**Crystals of two elements: density and Fermi velocity**

We consider 11 crystals of two elements. Their density and Fermi velocity were calculated with VASP 6.6.1 at the MS2 level and are listed below.

| crystal | structure | density (g/cm³) | mean Fermi velocity (×10⁵ m/s) |
|---|---|---|---|
| HfV | WC type | 10.446 | 2.9 |
| TaRu | CsCl type | 15.074 | 3.2 |
| TaCo3 | Cu3Au type | 12.872 | 3.2 |
| TiAs | NiAs type | 5.883 | 3.2 |
| AlRu | R-3m | 7.714 | 4.8 |
| YH2 | fluorite | 4.329 | 6.6 |
| TiRu | CsCl type | 8.575 | 6.6 |
| MnHg | CsCl type | 11.960 | 7.2 |
| IrSn2 | fluorite | 11.267 | 7.9 |
| NbMo | CsCl type | 9.391 | 8.4 |
| ZnPt | P4/mmm | 15.580 | 11.8 |

The Fermi velocity is highest for ZnPt, at 11.8 ×10⁵ m/s, and lowest for HfV, at 2.9 ×10⁵ m/s. The Fermi velocity does not follow the density in any evident way here.